For 6 point defects in crystals that contain arsenic the table gives gap between filled and empty levels and defect formation energy. The numbers were calculated with PBE, run in GPAW.

| crystal | crystal structure | defect | gap between filled and empty levels (eV) | defect formation energy (eV) |
|---|---|---|---|---|
| Al4Sb3As | P-43m | As-on-Sb antisite, cell of 32 atoms | 0.8 | -0.50 |
| Al2AsP | P-4m2 | Al-on-As antisite, cell of 32 atoms | 0.0 | 3.78 |
| AlInAs2 | P-4m2 | As vacancy, +2% biaxial strain in the (001) plane, cell of 31 atoms | 0.0 | 3.13 |
| Al6Sb2AsP3 | C2 | P-on-Sb antisite, cell of 36 atoms | 0.9 | -1.06 |
| Na2LiGaAs2 | Cmce | Li-on-Na antisite (site 2 of 2), cell of 24 atoms | 0.7 | 0.06 |
| In4As3P | R3m | In vacancy (site 4 of 4), cell of 31 atoms | 0.0 | 3.34 |

On the whole, the crystals with a higher defect formation energy are the ones with a smaller gap between filled and empty levels. The defects are neutral, and their energies refer to atoms exchanged with the pure elements.